We calculated band gap and volume per atom for 10 crystals of space group C222. All values come from PBEsol calculations carried out in Quantum ESPRESSO.

| crystal | band gap (eV) | volume per atom (Å³) |
|---|---|---|
| TiGe2O6 | 4.11 | 17.702 |
| AlGa5P6 | 1.47 | 20.149 |
| La4Te2S3O | 1.21 | 27.395 |
| Sc2GeSnSb2Te8 | 0.00 | 30.336 |
| HfSi2GeO8 | 3.50 | 10.430 |
| Li2TaNb3In2N8 | 0.00 | 10.582 |
| Mg3Cu2Ag3 | 0.00 | 15.894 |
| Ta4W4SiCN4 | 0.00 | 12.313 |
| Ti2TaVSi8 | 0.00 | 13.553 |
| HfTi3O8 | 2.30 | 11.976 |

Knowing the band gap of a crystal in this set says little about its volume per atom. Averaged over the 4 crystals that contain oxygen, the band gap is 2.78 eV, while the remaining crystals average 0.24 eV.